Calculated with PET-OMat-S+D3(BJ) in UPET 0.3.1, the density and formation energy of 15 crystals of space group P3m1 are set out below. The mean atomic mass is not a calculated result but follows from the formula.

```
crystal       mean atomic mass (u)  density (g/cm³)  formation energy (eV/atom)
Mo2TeSe3                      92.7             7.40                     -0.5646
AlGa2Sb3                      88.6             5.09                     -0.0773
In8Se5S3                      88.1             5.21                     -0.5265
Hf3SeS5                       86.1             6.51                     -1.6448
Al2Ga4Sb3As3                  76.9             4.96                     -0.1846
Hf2Sn2SeS7                    74.8             5.51                     -1.0966
AlGaIn2Se3S                   74.4             4.78                     -0.5425
Sn2SeS3                       68.8             4.88                     -0.4944
GaIn3S4                       67.8             4.51                     -0.6105
Zr4Se3S5                      63.5             4.63                     -1.5462
Ga2SeS                        62.6             4.53                     -0.6293
Al8Te4Se3S                    62.2             3.83                     -0.4555
ZrTiSe2S2                     60.2             4.68                     -1.3599
Mg3HgSeS3                     56.1             3.88                     -1.0964
GeSiC2                        31.2             4.67                      0.0329
```

At 7.40 g/cm³, the density of Mo2TeSe3 is the highest in the table. The density of Al8Te4Se3S, at 3.83 g/cm³, is the lowest. The densities and mean atomic masses broadly rise together: crystals with a higher density mostly show a higher mean atomic mass. One departure from the tendency involves ZrTiSe2S2 and GaIn3S4. Although ZrTiSe2S2 has the higher density of the two, at 4.68 g/cm³ against 4.51 g/cm³, its mean atomic mass of 60.2 u is lower than the 67.8 u of GaIn3S4. With a volume per atom of 24.95 Å³ against 21.34 Å³ for ZrTiSe2S2, GaIn3S4 ends up the less dense of the pair despite its heavier atoms. Because density is mean atomic mass divided by volume per atom, the extra room accounts for this entirely. The density of Zr4Se3S5, 4.63 g/cm³, is close to that of GeSiC2, 4.67 g/cm³. Their mean atomic masses, however, are 63.5 u and 31.2 u. It should be borne in mind that calculations such as these do not establish whether the crystals can be made. Several exist only on paper.